On the effective hole mass and band gap of crystals of two elements

What follows is a table of 9 crystals of two elements together with their effective hole mass and band gap. The values are not measured but calculated, using MS2 as implemented in GPAW. All structures had first been relaxed with PBEsol, and the present calculations were carried out on these relaxed structures. Unlike the other columns, the mean atomic mass requires no calculation of this kind, since it is fixed by the formula alone.

| crystal | structure | hole mass (mₑ) | band gap (eV) | mean atomic mass (u) |
|---|---|---|---|---|
| Li3Bi | Fm-3m | 0.214 | 0.363 | 57.4 |
| K3Bi | Fm-3m | 0.280 | 0.542 | 81.6 |
| MnS | R-3m | 0.310 | 1.205 | 43.5 |
| Cu2O | Pn-3m | 0.319 | 0.721 | 47.7 |
| InCl | Cmcm | 0.297 | 0.764 | 75.1 |
| InI | Cmcm | 0.180 | 0.934 | 120.9 |
| SnO2 | rutile | 1.434 | 1.401 | 50.2 |
| CeO2 | fluorite | 1.371 | 2.211 | 57.4 |
| InBr | Cmcm | 0.236 | 0.725 | 97.4 |

A tendency can be seen between the two properties, in that a larger effective hole mass usually comes with a lower mean atomic mass. Compare K3Bi and Li3Bi. Although the effective hole mass of K3Bi is larger (0.280 mₑ against 0.214 mₑ), its mean atomic mass (81.6 u) is higher than the 57.4 u of Li3Bi. The effective hole masses range from 0.180 mₑ for InI up to 1.434 mₑ for SnO2. The 3 crystals that contain oxygen have a mean effective hole mass of 1.041 mₑ, whereas the others average 0.253 mₑ. In the series InCl 0.297 mₑ, InBr 0.236 mₑ, InI 0.180 mₑ, where only one element changes as one moves down a group of the periodic table, the effective hole mass falls at each step.